**Band gaps of crystals of space group Cm that contain nitrogen**

We calculated the band gaps of 10 crystals of space group Cm that contain nitrogen at the PBE level with CP2K 2026.2. The values are listed in the table below. Structural relaxation had been carried out with PBEsol before the present calculations. The mean atomic mass listed in the table is not a calculated quantity but follows directly from the chemical formula.

| crystal | mean atomic mass (u) | band gap (eV) |
|---|---|---|
| Ta5VN6 | 86.6 | 0.0 |
| YScInN3 | 48.5 | 1.0 |
| Ta5NbN3 | 115.5 | 0.0 |
| SiGeN2O | 28.9 | 3.6 |
| AlGa3Sb2N2 | 63.5 | 0.0 |
| AlGa3P2N2 | 40.8 | 0.3 |
| TiNbCN | 41.7 | 0.0 |
| Y3AlGa2In2N8 | 48.4 | 1.3 |
| AlGa3As2N2 | 51.8 | 0.0 |
| YSc4Al2N7 | 30.1 | 0.4 |

As a rule, though not in every case, the mean atomic mass is lower for crystals whose band gap is larger. YScInN3 and AlGa3P2N2 provide a counterexample. The band gap of YScInN3 is larger (1.0 eV against 0.3 eV), but the mean atomic mass of YScInN3 is higher (48.5 u against 40.8 u).

It is well established that PBE tends to give band gaps below the measured ones.